In this round I calculated density, volume per atom and formation energy for 13 crystals of space group P4mm that contain sulfur using VASP with PBE, and I list the values here. Mean atomic masses follow from the formulas alone. They are not output of the calculations.

```
crystal      mean atomic mass (u)  density (g/cm³)  volume per atom (Å³)  formation energy (eV/atom)
Li2Be2SiS                   15.34              1.9                  13.6                     -0.3842
VAlSi2S2                    33.04              3.7                  14.9                     -0.2892
ScVSi2S2                    36.03              3.9                  15.4                     -0.8205
Mg2ZnCdS4                   44.33              4.0                  18.4                     -0.9343
Ga8Te3Se2S3                 74.67              5.1                  24.4                     -0.0922
BaSnSO2                     64.02              5.1                  20.7                     -1.7371
BaHfS3                      82.40              5.5                  25.1                     -1.8269
CaHfSb2S2                   87.70              6.2                  23.5                     -0.9603
Zr2Ge2SO                    62.63              6.4                  16.4                     -1.2538
BaHfSb2S2                  103.91              6.6                  26.1                     -0.9701
Zn3Pb3Se4S2                 99.81              6.6                  25.0                     -0.3887
LaCeTa2SeS                 125.33              8.3                  25.2                     -0.6882
Hg3Pb3Se4S2                133.61              8.4                  26.5                     -0.2547
```

On the whole, a higher mean atomic mass is mostly found in the crystals whose volume per atom is larger. The trend does not hold for Mg2ZnCdS4 and Zr2Ge2SO. Although the volume per atom of Mg2ZnCdS4 is larger (18.4 Å³ compared with 16.4 Å³), its mean atomic mass of 44.33 u is lower than the 62.63 u of Zr2Ge2SO. The mean volume per atom differs between the two groups, at 14.6 Å³ for the 3 crystals that contain silicon and 23.1 Å³ for all others.